Crystals that contain aluminium: effective hole mass and minimum direct gap

For 9 crystals that contain aluminium, effective hole mass and minimum direct gap were calculated with PW91 in FLEUR and are tabulated below. Structures were relaxed beforehand with PBEsol. The mean atomic mass requires no calculation beyond the formula.

```
crystal                   hole mass (mₑ)  mean atomic mass (u)  minimum direct gap (eV)
AlGa2Sb3 (I-4m2)                    0.06                  88.6                     0.34
LaScAl2O6 (R32)                     1.01                  33.4                     3.83
AlBN2 (P3m1)                        0.84                  16.5                     5.07
LuYAl2O6 (Fm-3m)                    0.74                  41.4                     3.02
Al2AsP (P-4m2)                      0.30                  40.0                     1.46
LaYAl2O6 (Fm-3m)                    0.80                  37.8                     3.17
YAlO3 (cubic perovskite)            0.74                  32.8                     3.50
TaAlPb2O6 (Fm-3m)                   0.45                  71.8                     2.75
YAlO3 (Imma)                        1.01                  32.8                     4.45
```

Crystals with a larger minimum direct gap mostly have a larger effective hole mass as well. An exception is AlBN2: its minimum direct gap is larger than that of LaScAl2O6 (5.07 eV against 3.83 eV), yet its effective hole mass is smaller (0.84 mₑ against 1.01 mₑ).